## Calculated maximum shift of a host atom, defect formation energy and outward shift of the neighbours of point defects in crystals that contain zirconium

For 12 point defects in crystals that contain zirconium, the table gives the maximum shift of a host atom, defect formation energy and outward shift of the neighbours as calculated with r2SCAN+D3(BJ) in the unnamed plane-wave code.

```
crystal      crystal structure                                               defect  max. shift of a host atom (Å)  defect formation energy (eV)  mean outward shift of neighbours (Å)
ZrTiH2                    Pmmm                  Zr-on-Ti antisite, cell of 32 atoms                           0.12                        −0.070                                 0.115
Zr3Se4S2                 P-3m1                   Se-on-S antisite, cell of 36 atoms                           0.04                         0.469                                 0.033
ZrHf2Nb2S10                 Cm           S vacancy (site 4 of 10), cell of 29 atoms                           0.35                         2.865                                 0.320
ZrHf2N4                   Cmcm  N vacancy (next to 3 Hf and 2 Zr), cell of 41 atoms                           0.11                         3.289                                 0.080
Zr3PtTe4S4                  Pm    Pt-on-Zr antisite (site 1 of 3), cell of 24 atoms                           0.39                         3.671                                 0.031
ZrI2Cl2                   P2/c                         Cl vacancy, cell of 29 atoms                           0.26                         4.008                                 0.244
Zr2TaGe2                P4/mbm                  Ge-on-Zr antisite, cell of 40 atoms                           0.11                         4.195                                 0.041
ZrSeS                     P3m1            S vacancy (site 1 of 3), cell of 35 atoms                           0.07                         4.265                                 0.069
ZrHfTe2Se2                P3m1                         Hf vacancy, cell of 23 atoms                           0.46                         5.242                                 0.129
ZrTiSe2S2                 P3m1                         Zr vacancy, cell of 23 atoms                           1.13                         6.934                                 0.177
ZrSiC2                     R3m                         Si vacancy, cell of 63 atoms                           0.55                         7.057                                 0.448
ZrHf3S8                   C2/m           Hf vacancy (site 2 of 2), cell of 23 atoms                           0.84                         7.637                                 0.046
```

The maximum shift of a host atom mostly increases along with the defect formation energy: a higher defect formation energy usually comes with a larger maximum shift of a host atom. The tendency does not hold for the S vacancy in ZrSeS and the S vacancy in ZrHf2Nb2S10. With a defect formation energy of 4.265 eV, the S vacancy in ZrSeS exceeds the S vacancy in ZrHf2Nb2S10 (2.865 eV) in this respect, but its maximum shift of a host atom of 0.07 Å is smaller than that of the S vacancy in ZrHf2Nb2S10, which is 0.35 Å. Of all crystals listed, the Hf vacancy in ZrHf3S8 shows the highest defect formation energy, at 7.637 eV, while the Zr-on-Ti antisite in ZrTiH2 shows the lowest, at −0.070 eV.

We treat the defects as neutral and take the pure elements as the reservoirs for exchanged atoms.